Calculations with GAM, run in VASP, provide the density and volume per atom of the 9 crystals that contain sulfur in the table below. The formula alone fixes the mean atomic mass, so this column does not depend on the calculations.

```
crystal      structure  density (g/cm³)  mean atomic mass (u)  volume per atom (Å³)
InS             I4/mmm            3.956                 73.44                30.825
LiIn2AgS4          I-4            3.906                 59.09                25.121
In2CuAgS4          I-4            4.485                 66.16                24.498
Ga2SiS           I-42d            3.623                 49.90                22.873
CaMg2S3          P-3m1            2.592                 30.81                19.739
AlCuS2        P6_3/mmc            3.373                 38.66                19.036
BeCuS2           P-4m2            3.409                 34.17                16.644
Be3CuS4          P-43m            2.869                 27.35                15.829
BeS        zinc blende            2.294                 20.54                14.868
```

In most cases, a crystal with a higher mean atomic mass also shows a larger volume per atom. Compare In2CuAgS4 with LiIn2AgS4: the mean atomic mass is 66.16 u for In2CuAgS4 and 59.09 u for LiIn2AgS4, while the volume per atom is 24.498 Å³ and 25.121 Å³. So the crystal with the higher mean atomic mass here has the smaller volume per atom. Of all entries, InS has the largest volume per atom, at 30.825 Å³, and BeS the smallest volume per atom, at 14.868 Å³. The 3 crystals that contain indium have a mean volume per atom of 26.815 Å³, the others a mean of 18.165 Å³.